Here we collect 16 crystals of space group P2_1/m together with their band gap and mean nearest-neighbour distance. Every value was calculated with r2SCAN+D3(BJ), using VASP.

| crystal | band gap (eV) | mean nearest-neighbour distance (Å) |
|---|---|---|
| SnTeSe | 0.00 | 2.80 |
| ReMoS4 | 0.00 | 2.38 |
| TiTe3 | 0.00 | 2.81 |
| ZrS3 | 1.45 | 2.33 |
| W2SeS3 | 1.07 | 2.42 |
| PtWTe4 | 0.00 | 2.69 |
| HfS2 | 1.38 | 2.55 |
| MoS2 | 0.00 | 2.40 |
| H6C6Br3N | 3.74 | 1.30 |
| Re2Te3Se | 0.00 | 2.60 |
| AgCNO | 3.36 | 1.42 |
| SnSeS | 1.07 | 2.62 |
| NbBiTe4 | 0.00 | 2.86 |
| Hg2SeS | 1.41 | 2.41 |
| MgSnO2 | 2.02 | 2.02 |
| ZnSeCl | 0.00 | 2.36 |

Of all the crystals in the table, NbBiTe4 has the largest mean nearest-neighbour distance, 2.86 Å, and H6C6Br3N the smallest, 1.30 Å. In most of the table, the mean nearest-neighbour distance falls as the band gap rises, so that a larger band gap tends to come with a smaller mean nearest-neighbour distance.

HfS2 and ZnSeCl go against the tendency. Although the band gap of HfS2 is larger (1.38 eV versus 0.00 eV), its mean nearest-neighbour distance is larger than that of ZnSeCl (2.55 Å versus 2.36 Å). SnSeS and ReMoS4 also go against the tendency. Although SnSeS has the larger band gap (1.07 eV compared with 0.00 eV), its mean nearest-neighbour distance (2.62 Å) is larger than that of ReMoS4 (2.38 Å).